This table gives calculated values of the ionisation energy, electron affinity and band gap for 7 films that contain sulfur, with every calculation done in CP2K 2026.2 at the optB88-vdW level. The geometries were not relaxed as part of these calculations, but had been relaxed beforehand with r2SCAN.

```
crystal         crystal structure    film  ionisation energy (eV)  electron affinity (eV)  band gap (eV)
KHgS(001)                    C2/m  14.2 Å                    3.33                     2.3          1.065
HfSnS4(110)                  Imma   5.1 Å                    6.17                     5.0          1.204
ZrS2(100)                  Pca2_1   6.4 Å                    4.69                     3.5          1.231
Pb2TeS(11-20)                R-3m   4.4 Å                    4.84                     3.4          1.473
Ba2S3(110)                 I4_1md   6.2 Å                    4.09                     2.5          1.565
Zn3SeS2(010)                 Imm2  11.6 Å                    5.96                     4.0          1.914
ZnHgSeS(11-20)               P3m1   4.1 Å                    6.17                     4.1          2.043
```

Crystals with a larger electron affinity tend to have a higher ionisation energy as well, although this is a general tendency and not a strict rule. An example that breaks the trend is ZrS2(100), whose electron affinity of 3.5 eV is larger than the 3.4 eV of Pb2TeS(11-20), but whose ionisation energy of 4.69 eV is lower than the 4.84 eV of Pb2TeS(11-20).